For 10 crystals of space group I4mm that contain ruthenium, the densities of states near the Fermi level listed here come from calculations with r2SCAN, carried out in VASP. The structures themselves were not optimized in this step but had already been relaxed with PBEsol. The mean atomic mass listed in the table is not a result of the calculations. It follows directly from the chemical formula.

| crystal | mean atomic mass (u) | DOS within 0.2 eV of the Fermi level (states/eV per atom) |
|---|---|---|
| CoIrRu | 117 | 1.000 |
| AlAgPtRu2 | 106 | 1.056 |
| AlCuPtRu2 | 98 | 0.958 |
| AlCoPtRu2 | 97 | 0.994 |
| Co3IrRu | 94 | 1.021 |
| HfRuPb2O6 | 79 | 0.272 |
| AlCuRu | 64 | 0.939 |
| CaRuPbO4 | 59 | 0.460 |
| BaSrRuO4 | 56 | 0.521 |
| SrCaRuO4 | 42 | 0.458 |

In most cases, the crystals with the higher mean atomic mass are also the ones with the higher density of states near the Fermi level. HfRuPb2O6 and BaSrRuO4 go against the tendency: HfRuPb2O6 has the higher mean atomic mass of the two (79 u against 56 u), while its density of states near the Fermi level is lower (0.272 states/eV per atom against 0.521 states/eV per atom).

Whether all of these crystals can be produced is a question such calculations leave open. Some of them are, for now, purely hypothetical.